The table below gives the shear modulus, formation energy and transverse speed of sound of 11 crystals that contain platinum, which I calculated with MACE-MPA-0 in MACE 0.3.16.

| crystal | shear modulus (GPa) | formation energy (eV/atom) | transverse speed of sound (km/s) |
|---|---|---|---|
| CrNiPdPt (P2/m) | 74 | 0.02 | 2.5 |
| Co4NiPt2 (C2/m) | 94 | -0.01 | 2.7 |
| Fe3Pt2 (Immm) | 69 | -0.16 | 2.3 |
| NiPtRu2 (Pmmm) | 123 | 0.12 | 3.0 |
| Pt4Si3Ge (Pm) | 61 | -0.64 | 2.2 |
| PdPtAs4 (P-1) | 45 | -0.31 | 2.3 |
| MnCoNi9Pt (P4mm) | 98 | -0.05 | 3.1 |
| PdPtGe2 (Pmc2_1) | 42 | -0.48 | 1.9 |
| CoNi2Pt (P4mm) | 99 | -0.02 | 2.8 |
| CoAgPtRu (Pmmm) | 81 | 0.37 | 2.5 |
| Cu4Pt (Immm) | 55 | -0.08 | 2.2 |

At the top end of transverse speed of sound is MnCoNi9Pt with 3.1 km/s. At the bottom end is PdPtGe2 with 1.9 km/s. As a rule, a higher transverse speed of sound goes with a higher shear modulus in this table, with some exceptions. PdPtAs4 and Pt4Si3Ge go against this: PdPtAs4 has the higher transverse speed of sound of the two (2.3 km/s against 2.2 km/s), yet its shear modulus is lower (45 GPa against 61 GPa). Among the 5 entries that contain nickel, the transverse speed of sound averages 2.8 km/s. The remaining crystals average 2.2 km/s.